The table below lists the density of states near the Fermi level and change in volume per atom of 7 rhodium-doped crystals, all of which were calculated with PBE in VASP.

| crystal | crystal structure | defect | DOS within 0.4 eV of the Fermi level (states/eV per atom) | change in volume (%) |
|---|---|---|---|---|
| LiAg2Sn | Heusler | Rh-doped, cell of 32 atoms | 0.3 | −1.5 |
| PtTeSe | P-3m1 | Rh-doped, cell of 24 atoms | 0.4 | −0.5 |
| Cu3Pt | Cu3Au type | Rh-doped, cell of 32 atoms | 0.5 | 0.7 |
| Al6Co2Ni3Ir | I4/mmm | Rh-doped, cell of 24 atoms | 0.5 | 0.8 |
| Al2CoMo | P4/mmm | Rh-doped, cell of 32 atoms | 0.6 | −0.6 |
| YNi2 | cubic Laves | Rh-doped, cell of 24 atoms | 0.7 | 1.0 |
| FeCo | R-3m | Rh-doped, cell of 32 atoms | 1.2 | 1.1 |

Of all the crystals listed, Rh-doped FeCo shows the highest density of states near the Fermi level (1.2 states/eV per atom) and Rh-doped LiAg2Sn the lowest (0.3 states/eV per atom). Crystals with a larger change in volume per atom tend to have a higher density of states near the Fermi level as well, although the trend is not strict.

An exception to the trend appears when Rh-doped Cu3Pt is compared with Rh-doped Al2CoMo. The change in volume per atom of Rh-doped Cu3Pt, 0.7 %, is larger than that of Rh-doped Al2CoMo, −0.6 %, and still its density of states near the Fermi level is lower, 0.5 states/eV per atom against 0.6 states/eV per atom. The mean density of states near the Fermi level amounts to 0.8 states/eV per atom among the 3 crystals that contain cobalt and to 0.5 states/eV per atom among the remaining ones.